Table of elastic constant C13 and volume per atom for crystals of two elements

The elastic constant C13 and volume per atom shown here for 20 crystals of two elements come from PBE+D3(BJ) calculations run in CP2K 2026.2.

```
crystal  structure  C13 (GPa)  volume per atom (Å³)
Ge3Pb         P3m1       19.6                27.566
Ba3Ge2    P4_32_12       20.1                34.803
LiCl      wurtzite       21.2                19.893
Ba3Si2    P4_32_12       24.6                32.844
Sb2S3         R-3m       25.5                23.602
BiSb           R3m       25.7                32.928
Sb2Se3        R-3m       26.0                26.457
AlAs      wurtzite       34.4                22.763
InP       wurtzite       35.4                25.789
CdSe      wurtzite       36.8                29.029
Sn2P      I4_1/amd       38.0                23.490
SiGe9        I-4m2       38.9                22.988
AlP       wurtzite       43.1                20.204
ZnS       wurtzite       44.5                19.563
Ag2Hg       P6/mmm       49.9                18.765
Ag2Bi3       P-3m1       55.2                27.116
Sn3N4       P6_3/m       57.6                16.950
AuSn     NiAs type       60.7                23.134
InN       wurtzite       81.9                15.946
SnO2        rutile      117.7                12.601
```

In most cases, the crystals whose volume per atom is larger have a lower elastic constant C13. Against the tendency, Ag2Bi3 has a larger volume per atom than LiCl (27.116 Å³ against 19.893 Å³) and still an elastic constant C13 that is higher, 55.2 GPa against 21.2 GPa. With 117.7 GPa, SnO2 has the highest elastic constant C13 listed, while Ge3Pb has the lowest at 19.6 GPa.